### Densities of states near the Fermi level for a set of crystals that contain gold

Given: the densities of states near the Fermi level of 8 crystals that contain gold, as calculated with revPBE in FLEUR MaX-R8.1. The structures had been relaxed beforehand with a different method, LDA. The formula alone fixes the mean atomic mass, so it is not a result of the calculations.

```
crystal,structure,mean atomic mass (u),DOS within 0.2 eV of the Fermi level (states/eV per atom)
MnAu3B2C2,P-6m2,86.44,0.497
BaAu5,P6/mmm,187.03,0.445
SrAu5,P6/mmm,178.75,0.375
Ni2AuPtSi2,P3m1,94.27,0.357
Cu3Au3Sb2,Pmm2,128.13,0.337
Cu3Ag2AuSn2,Pm,105.10,0.265
RbAu5,P6/mmm,178.39,0.205
KAu5,P6/mmm,170.66,0.200
```

Sorting by mean atomic mass does not sort the crystals by density of states near the Fermi level in any clear way. A near-equal mean atomic mass (178.75 u against 178.39 u) does not give SrAu5 and RbAu5 a similar density of states near the Fermi level. It is 0.375 states/eV per atom for SrAu5 and 0.205 states/eV per atom for RbAu5.